# Density, volume per atom and effective hole mass for a set of crystals of three elements

Below are calculated density, volume per atom and effective hole mass for 8 crystals of three elements. The calculations used PBE and ran in VASP 6.6.1. No calculation went into the mean atomic mass. The formula determines it. PBE usually gives volumes slightly larger than measured. Its densities are therefore slightly too low.

| crystal | density (g/cm³) | volume per atom (Å³) | hole mass (mₑ) | mean atomic mass (u) |
|---|---|---|---|---|
| In3SbS4 (I-43m) | 4.213 | 29.289 | 0.51 | 74.31 |
| Ga3AlAs4 (Pm) | 4.696 | 23.686 | 0.10 | 66.98 |
| Al5GaAs6 (Pmm2) | 3.838 | 23.583 | 0.20 | 54.51 |
| AlInS3 (R-3c) | 3.992 | 19.800 | 0.29 | 47.60 |
| TiFeTe (half-Heusler) | 7.555 | 16.946 | 1.18 | 77.10 |
| LaScO3 (P2/m) | 5.358 | 14.372 | 1.54 | 46.37 |
| Zr2SnN4 (Imma) | 6.142 | 13.795 | 0.56 | 51.03 |
| HfSnO4 (P2_1/c) | 7.883 | 12.682 | 1.79 | 60.20 |

- Crystals with a larger volume per atom mostly have a smaller effective hole mass. The rule is not strict, though.
- In3SbS4 and Al5GaAs6 go against the trend. The volume per atom is 29.289 Å³ for In3SbS4 and 23.583 Å³ for Al5GaAs6. But the effective hole mass is 0.51 mₑ for In3SbS4 and 0.20 mₑ for Al5GaAs6, so it is larger for In3SbS4.
- At the top for volume per atom stands In3SbS4, with 29.289 Å³. At the bottom stands HfSnO4, with 12.682 Å³.